A comparison of mean nearest-neighbour distance and density of states near the Fermi level across crystals that contain palladium

For this report I calculated the mean nearest-neighbour distance and density of states near the Fermi level of 18 crystals that contain palladium, using PBE in the unnamed plane-wave code, and the results are gathered in the table below.

```
crystal               mean nearest-neighbour distance (Å)  DOS within 0.2 eV of the Fermi level (states/eV per atom)
Pd4Si3Ge (Pm)                                       2.467                                                       0.30
CoPd (CsCl type)                                    2.601                                                       1.61
Ni3PdSi4 (Pm)                                       2.321                                                       0.28
ZrZn2AuPd4 (R-3m)                                   2.717                                                       0.55
Pd3PtSi3Ge (Pm)                                     2.459                                                       0.29
PdIr3Si2Ge2 (Pm)                                    2.448                                                       0.28
TiTaPd2Si4 (Pm)                                     2.502                                                       0.35
Pd2Pt2Si3Ge (Pm)                                    2.455                                                       0.26
FePd (C2/m)                                         2.554                                                       0.69
Fe4Pd3 (R-3m)                                       2.536                                                       0.99
PdPtSiGe (Pm)                                       2.462                                                       0.26
Ga3Pd7 (C2/m)                                       2.566                                                       0.30
InPd2Sb (Pmma)                                      2.737                                                       0.36
Mg3Al2Pd3 (Pmm2)                                    2.742                                                       0.34
Hf2Pd (antifluorite)                                2.795                                                       1.53
PdPt5Si3 (C2)                                       2.483                                                       0.28
PdPtGe2 (Pmn2_1)                                    2.513                                                       0.28
CoPdRuSi6 (P3m1)                                    2.367                                                       0.33
```

Hf2Pd comes out with the largest mean nearest-neighbour distance in the table, 2.795 Å, whilst Ni3PdSi4 has the smallest mean nearest-neighbour distance, 2.321 Å. The data suggest that the density of states near the Fermi level tends to increase with the mean nearest-neighbour distance, even if not every crystal follows this. One exception concerns PdPt5Si3 and CoPdRuSi6. The mean nearest-neighbour distance is larger for PdPt5Si3 (2.483 Å) than for CoPdRuSi6 (2.367 Å), while the density of states near the Fermi level of PdPt5Si3, at 0.28 states/eV per atom, is lower than that of CoPdRuSi6, at 0.33 states/eV per atom.